Using the unnamed code with PBEsol, we obtained the c-axis Drude plasma energy, elastic constant C33 and elastic constant C11 of 15 crystals of space group P4/mmm, listed in the table below.

| crystal | c-axis Drude plasma energy (eV) | C33 (GPa) | C11 (GPa) |
|---|---|---|---|
| NbRhIr2 | 5.4 | 516.66 | 533.60 |
| AlCo2Mo | 4.4 | 353.14 | 447.51 |
| Ta2RuW | 4.1 | 451.21 | 432.85 |
| MgPt2W | 5.1 | 283.48 | 422.17 |
| NbAl2Ru3 | 4.7 | 392.21 | 403.44 |
| Ta2NbRu3 | 4.1 | 348.54 | 383.89 |
| Ta2PtW | 5.2 | 333.76 | 379.84 |
| TaNbW2 | 8.3 | 402.21 | 365.53 |
| ZrVB2 | 5.9 | 449.72 | 330.74 |
| NbAlMo2 | 6.7 | 383.39 | 278.84 |
| Ta3In | 3.0 | 216.51 | 255.15 |
| NiRuSi4 | 4.4 | 228.57 | 223.39 |
| Ti2GaCu | 3.4 | 188.50 | 177.50 |
| Sc2ZnGa | 3.8 | 113.55 | 174.68 |
| Sc2AlGa | 3.6 | 97.72 | 169.08 |

- The c-axis Drude plasma energy spans from 3.0 eV for Ta3In to 8.3 eV for TaNbW2.
- As the c-axis Drude plasma energy grows, the elastic constant C33 tends to grow with it, though not in every case.
- Compare Ta2PtW and Ta2RuW: the c-axis Drude plasma energy is 5.2 eV for Ta2PtW and 4.1 eV for Ta2RuW, while the elastic constant C33 is 333.76 GPa and 451.21 GPa. Against the tendency, the elastic constant C33 of Ta2PtW is lower.
- The mean c-axis Drude plasma energy is 5.8 eV for the 5 crystals that contain niobium and 4.3 eV for the remaining ones.